Net spin moments per atom for a set of crystals that contain tungsten

This table gathers calculated values of net spin moments per atom for 8 crystals that contain tungsten. The calculations used PBE and were run in CP2K 2026.2. Structural relaxation was done separately, with PBE+D3(BJ). The mean atomic mass is set by the formula, not by the calculations.

```
crystal   structure  net moment per atom (μB)  mean atomic mass (u)
V2WMoS8        P3m1                     0.137                 53.18
VWMo2S8       P-6m2                     0.000                 56.93
VW3Se2S6       P3m1                     0.066                 79.40
VW3Se3S5       P3m1                     0.065                 83.31
VW2MoSe8       P3m1                     0.074                 95.53
ReWSe2S2       P3m1                     0.025                 98.69
ReWSe3S        P3m1                     0.071                106.50
ReWTeSe3       P3m1                     0.093                122.43
```

The net spin moment per atom is largest for V2WMoS8 (0.137 μB) and smallest for VWMo2S8 (0.000 μB). In this table, the mean atomic mass and the net spin moment per atom show no clear relation. Some of the crystals considered here exist only on paper, and calculations like these cannot show whether all of them can be made.